For 10 crystals that contain cadmium, the table gives the density and volume per atom as calculated with PET-OMat-S+D3(BJ). The calculations were run in UPET. The mean atomic mass in the table is not a result of the calculations. It follows directly from the chemical formula. These results do not tell whether every crystal listed can actually be made. Some are known only from calculations.

```
crystal     structure  mean atomic mass (u)  density (g/cm³)  volume per atom (Å³)
HgCdSe2          P3m1                   118             6.71                  29.2
ZnCdSe2         P-4m2                    84             5.46                  25.5
MgZn3Cd2O6         Cm                    45             5.57                  13.5
CdHg2S3        Cmc2_1                   102             6.56                  25.7
Cd5Te2Se3        Imm2                   105             5.66                  30.9
Cd4TeSeS2        Amm2                    90             5.28                  28.3
Cd2HgS3         I-4m2                    87             5.67                  25.4
Cd3HgSe4           Cm                   107             6.12                  28.9
BaCdFeH6        F-43m                    35             5.36                  10.7
Cd5TeSe4        I-4m2                   101             5.60                  29.8
```

In this table, a larger volume per atom mostly goes along with a higher mean atomic mass. One exception is Cd5Te2Se3 compared with HgCdSe2: its volume per atom is larger, 30.9 Å³ against 29.2 Å³, but its mean atomic mass of 105 u is lower than the 118 u of HgCdSe2.

Likewise, Cd5TeSe4 has a larger volume per atom than Cd3HgSe4 (29.8 Å³ and 28.9 Å³), while its mean atomic mass is lower than that of Cd3HgSe4 (101 u and 107 u). Of the crystals in the table, Cd5Te2Se3 has the largest volume per atom, at 30.9 Å³, and BaCdFeH6 has the smallest, at 10.7 Å³.